For 6 crystals of space group P-3m1 that contain tellurium, I calculated lattice parameter a and density with PBEsol in ABINIT 10.8.3, and the table collects them. Keep in mind that the mean atomic mass is simply worked out from the formula.

\begin{tabular}{lrrr}
\hline
crystal & mean atomic mass (u) & a (Å) & density (g/cm³) \\
\hline
HgPb2Te3 & 166 & 4.467 & 8.84 \\
CdPb2Te3 & 152 & 4.457 & 8.07 \\
Pb3TeSe2 & 151 & 4.396 & 8.37 \\
ZnPb2Te3 & 144 & 4.340 & 8.08 \\
Sn3TeSe2 & 107 & 4.291 & 6.38 \\
Cd3TeSe2 & 104 & 4.042 & 7.23 \\
\hline
\end{tabular}

By and large, the density is higher for crystals whose mean atomic mass is higher. Not every crystal follows the trend. For CdPb2Te3 the mean atomic mass is 152 u, higher than the 151 u of Pb3TeSe2, and still its density (8.07 g/cm³) is lower than that of Pb3TeSe2 (8.37 g/cm³). The reason CdPb2Te3 is less dense than Pb3TeSe2 despite its heavier atoms is the volume per atom, 31.2 Å³ for CdPb2Te3 against 30.0 Å³ for Pb3TeSe2. Since density is mass divided by that volume, the larger volume wins. With only one element changing down its group, ZnPb2Te3 8.08 g/cm³, CdPb2Te3 8.07 g/cm³, HgPb2Te3 8.84 g/cm³, the density shows no single direction.